# Poisson's ratio, elastic constant C11, elastic constant C33 and transverse speed of sound calculated for crystals that contain titanium

We report here the Poisson's ratio, elastic constant C11, elastic constant C33 and transverse speed of sound of 15 crystals that contain titanium, as calculated at the SevenNet-0 level in SevenNet 0.13.0.

| crystal | structure | Poisson's ratio | C11 (GPa) | C33 (GPa) | transverse speed of sound (km/s) |
|---|---|---|---|---|---|
| ZrTiPb2O6 | P4/mmm | 0.3027 | 261.64 | 281 | 3.1 |
| Zr2HfTiSe8 | P-4m2 | 0.4139 | 120.90 | 141 | 1.7 |
| Ti2MoGe2 | P4/mbm | 0.3644 | 230.02 | 161 | 2.5 |
| HfTi2C3 | P-3m1 | 0.2651 | 427.18 | 412 | 4.3 |
| BaSrTiRuO6 | P4/mmm | 0.2941 | 230.84 | 247 | 3.4 |
| Ti3CN2 | P-3m1 | 0.2760 | 488.24 | 456 | 5.5 |
| Ti2V2Mn2FeCo | P4mm | 0.4315 | 244.41 | 315 | 2.1 |
| ZrHfTiN3 | P3m1 | 0.3253 | 410.90 | 348 | 3.5 |
| Zr2Ti2VN5 | R-3m | 0.3138 | 334.92 | 328 | 3.9 |
| Ba3HfTi2O9 | P-3m1 | 0.2488 | 294.98 | 293 | 3.8 |
| Ti3SnPb2O9 | P-3m1 | 0.2925 | 281.64 | 283 | 3.4 |
| TiTaO4 | I-4m2 | 0.3874 | 260.79 | 133 | 2.3 |
| TiWC | P3m1 | 0.3159 | 376.21 | 392 | 3.0 |
| TiNb2O6 | P-3m1 | 0.3458 | 283.47 | 275 | 3.4 |
| TiNbN2 | P-6m2 | 0.3071 | 520.52 | 693 | 4.6 |

Crystals with a higher transverse speed of sound generally have a higher elastic constant C11 as well. This tendency is not without exceptions. BaSrTiRuO6 has a higher transverse speed of sound than TiWC (3.4 km/s against 3.0 km/s), yet its elastic constant C11 is lower (230.84 GPa against 376.21 GPa). Another departure from the tendency concerns Ti2MoGe2 and Ti2V2Mn2FeCo, with transverse speed of sound values of 2.5 km/s and 2.1 km/s and elastic constant C11 values of 230.02 GPa and 244.41 GPa, respectively, so that the higher transverse speed of sound is here accompanied by the lower elastic constant C11. Values of the transverse speed of sound range from 1.7 km/s for Zr2HfTiSe8 to 5.5 km/s for Ti3CN2. Averaged over the 4 crystals that contain nitrogen, the transverse speed of sound is 4.4 km/s. For the other crystals the mean is 3.0 km/s.